# Comparison of density and mean nearest-neighbour distance across crystals of three elements

This page collects the density and mean nearest-neighbour distance of 10 crystals of three elements, as calculated with PET-OMat-S in UPET. No calculation is needed for the mean atomic mass, which is fixed by the chemical formula.

```
crystal           mean atomic mass (u)  density (g/cm³)  mean nearest-neighbour distance (Å)
CeCdPd (P-62m)                     120            8.595                                 2.93
Li6CoPb2 (P-62m)                    57            5.068                                 2.78
LaTiGe2 (Cmcm)                      83            6.291                                 2.74
Ba4Si7Ge (C2)                       68            4.327                                 2.68
MnFe2Pt (P-6m2)                     90           11.781                                 2.54
Y2AlN3 (P-3m1)                      41            5.416                                 2.30
AgBiO3 (R-3)                        73            7.854                                 2.21
CrMo7N8 (P3m1)                      52            8.753                                 2.14
TiTaB4 (P6/mmm)                     45            8.475                                 1.98
Si3Ge2C5 (P3m1)                     29            4.313                                 1.92
```

The mean nearest-neighbour distance and the mean atomic mass go roughly together in this table, in that a larger mean nearest-neighbour distance usually comes with a higher mean atomic mass. This does not hold for Li6CoPb2 and MnFe2Pt. The mean nearest-neighbour distance of Li6CoPb2 is larger (2.78 Å against 2.54 Å), but its mean atomic mass of 57 u is lower than the 90 u of MnFe2Pt. CeCdPd has the largest mean nearest-neighbour distance in the table, at 2.93 Å, while Si3Ge2C5 has the smallest mean nearest-neighbour distance, at 1.92 Å.